The table gives band gaps for 8 crystals that contain oxygen, calculated with SCAN in VASP 6.6.1. The crystal structures were relaxed beforehand, with PBE. The mean atomic mass is not a calculated result. It follows directly from the formula.

```
crystal     structure  mean atomic mass (u)  band gap (eV)
TiGeO4          P-4m2                 30.75          2.361
LuY2Bi3O9        P31m                 74.91          2.509
Si2GeSnO8        Cmmm                 31.29          2.788
ZrGeO4         I4_1/a                 37.98          4.300
Sr3ZrSn2O9       Cmmm                 49.03          2.866
CuRhO2           R-3m                 49.61          1.086
LaFeAsO        P4/nmm                 71.42          0.000
HfO2           Pca2_1                 70.16          4.783
```

Look at the mean atomic mass and band gap columns side by side. No clear trend appears in this set.